### Product of resistivity and mean free path, Drude plasma energy and Poisson's ratio of crystals that contain platinum from calculation

For 8 crystals that contain platinum, the product of resistivity and mean free path, Drude plasma energy and Poisson's ratio given in the table were obtained from PBE calculations performed with VASP.

```
crystal,structure,resistivity × mean free path (×10⁻¹⁶ Ω m²),Drude plasma energy (eV),Poisson's ratio
AgPt3,Cu3Au type,6.88,6.4,0.360
ScPt,CsCl type,7.52,7.1,0.356
Ga2Pt,antifluorite,8.30,7.9,0.407
NiPtW2,Pmmm,9.57,5.1,0.343
PtSb,NiAs type,10.57,6.4,0.382
PtIrW2,Pmm2,10.63,5.2,0.263
Ag3Pt,Cu3Au type,10.66,6.8,0.371
MgPtSb,half-Heusler,11.99,5.9,0.328
```

Of all entries, Ga2Pt shows the highest Poisson's ratio, 0.407, and PtIrW2 the lowest, 0.263. Across the table, the Drude plasma energy generally follows the Poisson's ratio: where the Poisson's ratio is higher, the Drude plasma energy is usually higher too. Not all pairs follow the trend. For PtSb, the Poisson's ratio is higher than for ScPt (0.382 against 0.356), while the Drude plasma energy of PtSb (6.4 eV) is lower than that of ScPt (7.1 eV).